Listed below are 10 point defects in crystals that contain titanium with their density of states near the Fermi level and change in volume per atom, calculated in the unnamed plane-wave code at the HSEsol level.

<table>
<tr><th>crystal</th><th>crystal structure</th><th>defect</th><th>DOS within 0.4 eV of the Fermi level (states/eV per atom)</th><th>change in volume (%)</th></tr>
<tr><td>Ti2N</td><td>I4_1/amd</td><td>25% V</td><td>0.341</td><td>-3.828</td></tr>
<tr><td>Ti5Sn3</td><td>P6_3/mcm</td><td>Ge-doped, cell of 32 atoms</td><td>0.494</td><td>-1.172</td></tr>
<tr><td>Ti</td><td>hcp</td><td>2.08% Ga</td><td>0.659</td><td>-0.406</td></tr>
<tr><td>TiPt3</td><td>P6_3/mmc</td><td>Pd-doped, cell of 32 atoms</td><td>0.238</td><td>-0.119</td></tr>
<tr><td>Ti2AlC</td><td>P6_3/mmc</td><td>5.56% Sn</td><td>0.269</td><td>0.314</td></tr>
<tr><td>TiC</td><td>rock salt</td><td>Nb-doped, cell of 54 atoms</td><td>0.106</td><td>0.455</td></tr>
<tr><td>TiIr3</td><td>Cu3Au type</td><td>Nb-doped, cell of 32 atoms</td><td>0.479</td><td>0.485</td></tr>
<tr><td>Ti2Rh</td><td>I4/mmm</td><td>Ta-doped, cell of 27 atoms</td><td>0.328</td><td>0.590</td></tr>
<tr><td>TiAl3</td><td>Cu3Au type</td><td>Sn-doped, cell of 32 atoms</td><td>0.454</td><td>1.504</td></tr>
<tr><td>TiS</td><td>NiAs type</td><td>Sn-doped, cell of 36 atoms</td><td>0.414</td><td>3.396</td></tr>
</table>

The density of states near the Fermi level ranges from 0.106 states/eV per atom for Nb-doped TiC to 0.659 states/eV per atom for Ti with 2.08% Ga. No consistent trend connects the change in volume per atom with the density of states near the Fermi level here.